Lattice parameter a, density and maximum zone-centre phonon frequency without LO shift across crystals of space group Pm-3m that contain oxygen

Here we give calculated lattice parameter a, density and maximum zone-centre phonon frequency without LO shift for 7 crystals of space group Pm-3m that contain oxygen. All values come from PBE runs in GPAW 26.7.0.

```
crystal  a (Å)  density (g/cm³)  max. phonon at Γ, no LO shift (cm⁻¹)
Sr3SnO   5.181              4.7                                   235
Ca3PbO   4.877              4.9                                   270
Ca3SiO   4.726              2.6                                   335
Ca3SnO   4.850              3.7                                   280
Ba4Se3O  6.493              4.9                                   135
Ca3GeO   4.745              3.2                                   323
Mg3ZnO4  4.274              4.3                                   503
```

In this set, the lattice parameter a is largest for Ba4Se3O (6.493 Å) and smallest for Mg3ZnO4 (4.274 Å). The order by maximum zone-centre phonon frequency without LO shift is the order by lattice parameter a turned around, entry for entry. The series Ca3SiO 4.726 Å, Ca3GeO 4.745 Å, Ca3SnO 4.850 Å, Ca3PbO 4.877 Å shows the lattice parameter a going up at each step down the group.